Table of band gaps for crystals with the rock-salt structure

The table lists the band gaps of 9 crystals with the rock-salt structure, calculated with G0W0@PBE in ABINIT 10.8.3. All structures were first relaxed using PBEsol. Unlike the other columns, the mean atomic mass comes directly from the formula.

| crystal | mean atomic mass (u) | band gap (eV) |
|---|---|---|
| ZnO | 41 | 2.16 |
| TlCl | 120 | 3.65 |
| CsI | 130 | 5.99 |
| KI | 83 | 6.05 |
| KH | 20 | 6.12 |
| CsBr | 106 | 6.71 |
| KBr | 60 | 6.96 |
| CsCl | 84 | 7.54 |
| CsF | 76 | 8.16 |

Of all the entries, CsF has the largest band gap, at 8.16 eV. The smallest is that of ZnO, at 2.16 eV. No clear link between the band gap and the mean atomic mass can be seen here. Along CsF 8.16 eV, CsCl 7.54 eV, CsBr 6.71 eV, CsI 5.99 eV, where one element moves down its group, the band gap falls throughout.